The table below lists the density and formation energy of 12 crystals that contain scandium, all of which I calculated with SevenNet-0 in SevenNet.

| crystal | structure | density (g/cm³) | formation energy (eV/atom) |
|---|---|---|---|
| ScZnGaO4 | R3m | 4.96 | −2.371 |
| ScAlIn2N4 | P3m1 | 5.18 | −0.670 |
| YSc2B2N5 | Immm | 4.20 | −0.542 |
| YSc3In2B3N9 | P31m | 5.01 | −0.804 |
| ScAlIn2N4 | Cmmm | 6.35 | −0.539 |
| ScHfB4 | Immm | 7.39 | −0.954 |
| La2ScAlO6 | R-3 | 6.01 | −3.441 |
| Sc2GeTe4 | Cccm | 5.35 | −0.838 |
| ScPb2BiO6 | Imm2 | 8.42 | −1.644 |
| EuScMn4P4 | P2/m | 5.61 | −0.768 |
| ScMn3Fe3Sn6 | P6mm | 7.95 | −0.149 |
| ScAlO3 | R32 | 3.87 | −3.253 |

Of all the crystals in the table, ScPb2BiO6 has the highest density (8.42 g/cm³) and ScAlO3 the lowest (3.87 g/cm³). I also checked whether the formation energy depends on the density, but the values in the table show no clear link. The density is almost equal for ScZnGaO4 (4.96 g/cm³) and YSc3In2B3N9 (5.01 g/cm³). Their formation energy, however, differs clearly: −2.371 eV/atom for ScZnGaO4 and −0.804 eV/atom for YSc3In2B3N9.